## Calculated band gaps of crystals of space group C222

For 8 crystals of space group C222, the band gaps were determined by calculation. The method was HSE06 and the code was VASP 6.6.1. The calculations employ structures relaxed in advance with PBEsol. The mean atomic mass listed in the table is obtained from the composition alone and not from the calculations.

```
crystal    band gap (eV)  mean atomic mass (u)
Ga2InAs3            0.89                    80
AlIn2As3            1.18                    80
ZrHfTi2O8           3.70                    41
ZrTi3O8             3.79                    30
Ti2GeO6             5.39                    29
Ge2CO6              5.50                    28
TiGe2O6             5.92                    32
SiC2O6              8.68                    16
```

The largest band gap in the table belongs to SiC2O6 (8.68 eV), and the smallest to Ga2InAs3 (0.89 eV). In broad terms, the band gap tends to be smaller where the mean atomic mass is higher. One exception is TiGe2O6 relative to Ti2GeO6. The mean atomic mass is 32 u for TiGe2O6 and 29 u for Ti2GeO6, but the band gap of TiGe2O6, 5.92 eV, is larger than the 5.39 eV of Ti2GeO6.